## Table of elastic constant C12, elastic constant C13 and elastic constant C44 for crystals that contain selenium

The table below gives the elastic constant C12, elastic constant C13 and elastic constant C44 of 9 crystals that contain selenium. I calculated all values with PBE+D3(BJ) in the unnamed code.

```
crystal           C12 (GPa)  C13 (GPa)  C44 (GPa)
LuNbSe4 (P-6m2)          70         21          4
GaTlTeSe (P-6m2)         18         12          8
InSe (R3m)               21         13         10
Zr3PtSe8 (P-3m1)         24         17         14
ZrHf3Se8 (P-3m1)         23          9         14
In2Se3 (R-3m)            35         22         15
Hf2TiSe6 (P-3m1)         22         11         16
ZrTiSe4 (P-3m1)          22         13         18
MoSeS (P-3m1)            47         12         21
```

Across this set, the elastic constant C13 gives no reliable indication of the elastic constant C44. Of the crystals in the table, MoSeS has the highest elastic constant C44 (21 GPa) and LuNbSe4 the lowest (4 GPa).